This table covers 10 crystals that contain platinum. For each, it gives the shear modulus and Debye temperature. We calculated them with r2SCAN in GPAW.

```
crystal,structure,shear modulus (GPa),elastic Debye temperature (K)
CoPt3,Cu3Au type,94,309.2
NbPt,Pmma,108,355.6
LiPt,CsCl type,48,273.2
Cs2PtCl6,Fm-3m,7,143.0
AuPt3,Cu3Au type,53,215.9
Pt2SeS,P4/mmm,38,231.4
YPtSb,half-Heusler,52,272.1
SrPt2,cubic Laves,54,247.4
AuPt,R-3m,46,202.9
AlPt,P2_13,82,348.2
```

There is a trend between the shear modulus and the Debye temperature. Crystals with a higher shear modulus mostly show a higher Debye temperature. AuPt3 and LiPt go against this trend. AuPt3 has the higher shear modulus of the two, 53 GPa against 48 GPa. Yet its Debye temperature is lower: 215.9 K against 273.2 K. The Debye temperature is highest for NbPt, at 355.6 K. It is lowest for Cs2PtCl6, at 143.0 K.